The table lists the effective electron mass and minimum direct gap of 9 crystals of two elements, calculated with GLLB-SC in GPAW. Before these calculations, the structures were relaxed with HSE06+D3, which is a different method. The column for mean atomic mass is derived from the formula, not from the calculations.

```
crystal	mean atomic mass (u)	electron mass (mₑ)	minimum direct gap (eV)
TiS3 (P2_1/m)	36.01	0.77	0.72
As2Se3 (C2/m)	77.35	0.17	1.18
PtS2 (CdI2 type)	86.40	0.32	1.33
HfS3 (P2_1/m)	68.67	0.63	2.08
MoS2 (P6_3/mmc)	53.36	0.63	2.15
SnO (Cmce)	67.35	0.34	2.97
Se2C (P4_2/mnm)	56.65	1.40	3.74
CS2 (rutile)	25.38	1.79	4.78
SO2 (Aea2)	21.35	3.14	5.35
```

Of all crystals listed, SO2 has the largest minimum direct gap (5.35 eV), while TiS3 has the smallest minimum direct gap (0.72 eV). The effective electron mass mostly increases with the minimum direct gap, so a larger minimum direct gap usually means a larger effective electron mass. The tendency does not hold for SnO and TiS3. Although SnO has a larger minimum direct gap, 2.97 eV compared with 0.72 eV, its effective electron mass of 0.34 mₑ is smaller than the 0.77 mₑ of TiS3.